**Poisson's ratio and refractive index: results for crystals that contain germanium**

Here are the calculated Poisson's ratio and refractive index of 9 crystals that contain germanium. Method: PBEsol, run in the unnamed plane-wave code.

| crystal | structure | Poisson's ratio | long-wavelength refractive index |
|---|---|---|---|
| Cs4ZrGeCl12 | R-3m | 0.27 | 1.74 |
| Cs4TiGeCl12 | R-3m | 0.27 | 1.77 |
| Th2SiGeO8 | I-4m2 | 0.35 | 1.98 |
| ThGeO4 | I4_1/amd | 0.35 | 2.01 |
| MgGeN2 | I-42d | 0.28 | 2.27 |
| SiGe3Sn2N8 | Pm | 0.29 | 2.41 |
| Ge3N4 | I-43d | 0.27 | 2.41 |
| SiGe4SnN8 | R3m | 0.22 | 2.62 |
| Mg2GeSnP4 | I-4 | 0.31 | 3.10 |

We see no clear link between the Poisson's ratio and the refractive index here. For the 4 crystals that contain nitrogen, the Poisson's ratio averages 0.27. The remaining crystals average 0.31.